Density of states near the Fermi level and lattice parameter a of crystals of space group Pmmm that contain nickel

This table lists density of states near the Fermi level and lattice parameter a for 13 crystals of space group Pmmm that contain nickel, all calculated with PBEsol in GPAW.

\begin{tabular}{lrr}
\hline
crystal & DOS within 0.2 eV of the Fermi level (states/eV per atom) & a (Å) \\
\hline
NiPdPtRu & 1.5 & 3.764 \\
AlNiCuMo & 1.0 & 3.662 \\
CoNiIrW & 0.7 & 3.637 \\
MnFeNiPt & 1.1 & 3.630 \\
InNiCuAg & 0.4 & 3.535 \\
Al2GaInNi4 & 0.4 & 2.897 \\
CoNiSiGe & 0.6 & 2.815 \\
NbAlCoNi & 0.8 & 2.769 \\
Ni2PdPt & 1.5 & 2.674 \\
NiPtMo2 & 0.8 & 2.658 \\
Fe2NiPt & 0.6 & 2.619 \\
Co3Ni2Ru & 1.3 & 2.484 \\
Mn2CoNi & 1.4 & 2.457 \\
\hline
\end{tabular}

Between density of states near the Fermi level and lattice parameter a there's no clear relation in this table.

Calculations like these don't tell us whether all of these crystals can actually be made. Some of them exist only on paper.